For 10 crystals of three elements we calculated the density and mean nearest-neighbour distance with PBE in SIESTA, and the results are in the table below.

```json
[
  {"crystal": "NaLi2Si", "structure": "I4/mmm", "density (g/cm³)": 1.5, "mean nearest-neighbour distance (Å)": 2.830},
  {"crystal": "ZrHf3Al12", "structure": "Amm2", "density (g/cm³)": 5.7, "mean nearest-neighbour distance (Å)": 2.829},
  {"crystal": "InAlSb2", "structure": "P-4m2", "density (g/cm³)": 4.8, "mean nearest-neighbour distance (Å)": 2.760},
  {"crystal": "GaInSe2", "structure": "I222", "density (g/cm³)": 5.3, "mean nearest-neighbour distance (Å)": 2.721},
  {"crystal": "LaTiSi2", "structure": "Pmn2_1", "density (g/cm³)": 5.0, "mean nearest-neighbour distance (Å)": 2.645},
  {"crystal": "TiSiGe", "structure": "C2/c", "density (g/cm³)": 5.4, "mean nearest-neighbour distance (Å)": 2.599},
  {"crystal": "NaCrF3", "structure": "Cmcm", "density (g/cm³)": 3.4, "mean nearest-neighbour distance (Å)": 2.149},
  {"crystal": "Ti3VO8", "structure": "C2/m", "density (g/cm³)": 4.2, "mean nearest-neighbour distance (Å)": 1.944},
  {"crystal": "WSnO5", "structure": "Pmn2_1", "density (g/cm³)": 6.1, "mean nearest-neighbour distance (Å)": 1.913},
  {"crystal": "ScAlO3", "structure": "C2/m", "density (g/cm³)": 3.5, "mean nearest-neighbour distance (Å)": 1.846}
]
```

The density and the mean nearest-neighbour distance show no obvious trend against each other in this set. The density ranges from 1.5 g/cm³ for NaLi2Si up to 6.1 g/cm³ for WSnO5.